**Results for crystals of space group R3m: minimum optical phonon frequency, mean nearest-neighbour distance and formation energy**

I computed the minimum optical phonon frequency, mean nearest-neighbour distance and formation energy for 12 crystals of space group R3m with MACE-MPA-0, using MACE, and collect the results in the following table. I did not calculate the mean atomic mass. It is fixed by the chemical formula alone.

| crystal | min. optical phonon at Γ (cm⁻¹) | mean nearest-neighbour distance (Å) | mean atomic mass (u) | formation energy (eV/atom) |
|---|---|---|---|---|
| TiAlWC | 144 | 2.27 | 67.7 | −0.425 |
| HfTa2MoC4 | 70 | 2.23 | 85.5 | −0.569 |
| TiMoCN | 56 | 2.12 | 42.5 | −0.780 |
| CoNiSi2Bi2 | 47 | 2.56 | 98.6 | 0.148 |
| Cu4SnAs10 | 42 | 2.43 | 74.8 | 0.029 |
| Ga2In3As2P3 | 38 | 2.53 | 72.7 | −0.261 |
| Ni2Pd2Pt3 | 36 | 2.65 | 130.8 | 0.017 |
| Zn4Al7Ga | 32 | 2.58 | 43.3 | 0.056 |
| SiSn2Pb | 30 | 2.68 | 118.2 | 0.215 |
| Al2Cd3O6 | 22 | 2.04 | 44.3 | −1.870 |
| Hg2PCl | −26 | 2.58 | 116.9 | −0.168 |
| Mg2Zn2GeO5 | −40 | 2.00 | 33.2 | −1.876 |

The minimum optical phonon frequency is highest for TiAlWC, with 144 cm⁻¹, and lowest for Mg2Zn2GeO5, with −40 cm⁻¹. In this table I find no clear relation between the minimum optical phonon frequency and the mean nearest-neighbour distance. Split into two groups, the table gives a mean minimum optical phonon frequency of 90 cm⁻¹ for the 3 crystals that contain carbon and 20 cm⁻¹ for all others. In the table I list one phonon frequency as negative. That is how an imaginary frequency is written, and it means the structure is not stable in this form.